**Crystals of space group R-3m that contain lead and their calculated density and volume per atom**

The table below lists the density and volume per atom of 15 crystals of space group R-3m that contain lead, which we calculate with PBEsol in VASP. The mean atomic mass in the table is not a result of the calculations but follows from the formula.

| crystal | density (g/cm³) | mean atomic mass (u) | volume per atom (Å³) |
|---|---|---|---|
| Cu3Pb | 10.887 | 99.5 | 15.171 |
| SrPb3 | 9.633 | 177.3 | 30.565 |
| VPbN2 | 9.481 | 71.5 | 12.530 |
| InCo3PbS2 | 8.574 | 80.4 | 15.575 |
| Pb5Te3Se2 | 8.363 | 157.7 | 31.306 |
| ZnPb3Te4 | 8.155 | 149.7 | 30.476 |
| SnPb4Se5 | 7.965 | 134.2 | 27.987 |
| Pb5SeS4 | 7.875 | 124.3 | 26.216 |
| CdPb3Te2S2 | 7.859 | 131.7 | 27.819 |
| Ge2Pb3Se5 | 7.563 | 116.2 | 25.506 |
| CaPb3Se2S2 | 6.943 | 110.5 | 26.420 |
| Ge2Pb3S5 | 6.729 | 92.7 | 22.879 |
| Cs2Pb2O3 | 6.457 | 104.0 | 26.752 |
| SrPbS2 | 5.651 | 89.7 | 26.368 |
| CaPbCl4 | 4.151 | 64.8 | 25.940 |

Pb5Te3Se2 has the largest volume per atom in the table, 31.306 Å³, and VPbN2 has the smallest, 12.530 Å³. In most cases, a crystal with a larger volume per atom also has a higher mean atomic mass. An exception is CaPbCl4: its volume per atom of 25.940 Å³ is larger than that of Cu3Pb (15.171 Å³), while its mean atomic mass of 64.8 u is lower than that of Cu3Pb (99.5 u). Another exception appears with Cs2Pb2O3 and Pb5SeS4. The volume per atom of Cs2Pb2O3 is larger, 26.752 Å³ compared with 26.216 Å³ for Pb5SeS4, but its mean atomic mass (104.0 u) is lower than that of Pb5SeS4 (124.3 u). For the crystals that contain tellurium, 3 in number, the mean volume per atom is 29.867 Å³, while the remaining crystals average 23.492 Å³.